Calculations with HSE06@PBE in GPAW gave the electron affinity and minimum direct gap for 19 sheets that contain zinc, which are tabulated below. The crystal structures had been relaxed with PBEsol before these calculations.

| crystal | electron affinity (eV) | minimum direct gap (eV) |
|---|---|---|
| Zn2In2O5 | 6.494 | 2.942 |
| ZnSeO4 | 6.034 | 3.675 |
| ZnPbCl6 | 5.979 | 3.030 |
| ZnTeO4 | 5.788 | 4.139 |
| ZnGeBr6 | 5.110 | 2.619 |
| ZnSnBr6 | 4.707 | 3.244 |
| ZnGeCl6 | 4.660 | 4.054 |
| ZnHgI4 | 4.572 | 2.103 |
| ZnSnCl6 | 4.409 | 4.573 |
| ZnCdF4 | 4.355 | 6.376 |
| ZnHgCl4 | 4.302 | 4.016 |
| ZnSiBr6 | 3.962 | 3.618 |
| ZnI2 | 3.698 | 3.258 |
| ZnWO4 | 3.405 | 5.669 |
| ZnSiCl6 | 3.176 | 5.362 |
| ZnAl2S4 | 3.169 | 2.846 |
| ZnAl2Se4 | 3.160 | 2.322 |
| ZnBr2 | 3.028 | 4.989 |
| ZnAl2O4 | 2.506 | 3.709 |

The extremes of the electron affinity were 6.494 eV for Zn2In2O5 and 2.506 eV for ZnAl2O4. We found no systematic connection between the minimum direct gap and the electron affinity here. For ZnSeO4 and ZnAl2O4, the minimum direct gap was almost equal (3.675 eV against 3.709 eV), whereas the electron affinity differed clearly (6.034 eV against 2.506 eV).